## Computed density, mean nearest-neighbour distance, effective hole mass and band gap of crystals of space group Pm

For 7 crystals of space group Pm, the density, mean nearest-neighbour distance, effective hole mass and band gap given here were computed with rev-vdW-DF2, using VASP.

```
crystal      density (g/cm³)  mean nearest-neighbour distance (Å)  hole mass (mₑ)  band gap (eV)
W3MoSe3S5               7.60                               2.4447             0.8           0.90
WMoTeS3                 6.97                               2.4601             1.0           0.86
W4Se5S3                 8.66                               2.4712             0.8           0.89
Mo4Te7S                 7.40                               2.6510             3.1           0.54
Ga3SbTe4Se2             5.88                               2.6512             0.4           0.32
GeSnSe2                 5.68                               2.6650             0.3           0.56
Sn4TeSe3                6.09                               2.8114             0.3           0.44
```

As a rule, though with exceptions, a crystal whose band gap is larger has a smaller mean nearest-neighbour distance. Not every pair follows it, however. For W4Se5S3 the band gap is 0.89 eV and for WMoTeS3 it is 0.86 eV, so W4Se5S3 has the larger band gap, but its mean nearest-neighbour distance of 2.4712 Å is larger than the 2.4601 Å found for WMoTeS3.